# Calculated density, volume per atom and formation energy for crystals of space group Amm2 that contain tin

This file covers 15 crystals of space group Amm2 that contain tin. Their density, volume per atom and formation energy are results of calculations with PBEsol in the unnamed plane-wave code, not measured values. Mean atomic masses are included for reference. They follow from the formula of each crystal. Not every crystal listed here has necessarily been made, and calculations of this kind cannot establish whether it can be. Some are known only on paper.

```
crystal      density (g/cm³)  volume per atom (Å³)  mean atomic mass (u)  formation energy (eV/atom)
Al4SiSnO10               4.2                  10.1                  25.9                       −2.70
Ga4SiSnO10               5.5                  11.0                  36.6                       −1.98
CaMg5GeSnO2              3.9                  16.6                  38.5                       −1.19
MoSnO5                   5.0                  13.9                  42.1                       −1.68
In4SiSnO10               6.0                  13.2                  47.9                       −1.77
BaCaSn2O6                6.2                  13.6                  51.1                       −2.24
SrCa5GeSnO2              3.9                  21.8                  51.1                       −1.63
Si3Ge3SnC                4.6                  19.7                  54.1                        0.21
WSnO5                    6.5                  14.0                  54.6                       −1.83
InNiSn                   8.5                  18.9                  97.4                       −0.08
InCuSn                   8.1                  20.2                  99.0                        0.06
CuAg3Pd2Sn2             10.5                  16.6                 104.7                       −0.18
InAgSn                   8.4                  22.4                 113.8                       −0.01
CuAg3Au2Sn2             12.0                  17.6                 127.3                       −0.04
CaGeSnPb5O2              9.0                  24.0                 129.9                       −0.54
```

The volume per atom ranges from 10.1 Å³ for Al4SiSnO10 to 24.0 Å³ for CaGeSnPb5O2. As a tendency, the volume per atom is larger for crystals whose formation energy is higher. One case that departs from this is Si3Ge3SnC, whose formation energy of 0.21 eV/atom exceeds the −0.54 eV/atom of CaGeSnPb5O2, while its volume per atom of 19.7 Å³ is smaller than the 24.0 Å³ of CaGeSnPb5O2. Averaged over the 4 crystals that contain germanium, the volume per atom is 20.5 Å³, while the remaining crystals average 15.6 Å³.